The table below lists the surface energy and mean nearest-neighbour distance of 15 films that contain cobalt, all calculated at the MACE-MPA-0 level with MACE.

\begin{tabular}{lrrrr}
\hline
crystal & crystal structure & film & surface energy (J/m²) & mean nearest-neighbour distance (Å) \\
\hline
CoW(11-20) & WC type & 8.1 Å & 2.599 & 2.4461 \\
AlFeCo2(110) & P4/mmm & 8.1 Å & 2.175 & 2.4249 \\
TaAlCoRu(110) & P4mm & 6.6 Å & 1.983 & 2.5620 \\
ThCo2Si2(100) & I4/mmm & 6.0 Å & 1.744 & 2.3967 \\
CoMo2S4(001) & C2/m & 16.1 Å & 1.704 & 2.2879 \\
CoPtW2P2(100) & Pmn2\_1 & 4.0 Å & 1.676 & 2.3081 \\
CoCuSi2(010) & Pmn2\_1 & 10.4 Å & 1.673 & 2.2889 \\
AlCo2Si2(11-20) & P-3m1 & 3.9 Å & 1.570 & 2.3018 \\
AlCoAg(100) & I4mm & 5.8 Å & 1.435 & 2.4667 \\
Ga3Co(100) & P4\_2/mnm & 12.5 Å & 1.390 & 2.3903 \\
CoCu5(001) & P2/m & 18.5 Å & 1.263 & 2.5224 \\
CoSi(110) & CsCl type & 11.7 Å & 1.129 & 2.3466 \\
CoPdSi2(100) & P2\_1 & 13.8 Å & 1.099 & 2.3694 \\
NaCoO2(11-20) & R-3m & 7.3 Å & 0.987 & 1.9918 \\
CoTe2(010) & Pnnm & 15.7 Å & 0.337 & 2.5334 \\
\hline
\end{tabular}

At 2.599 J/m², the surface energy of CoW(11-20) is the highest in the table, whereas that of CoTe2(010), at 0.337 J/m², is the lowest. The surface energy does not appear to follow the mean nearest-neighbour distance in any consistent way here.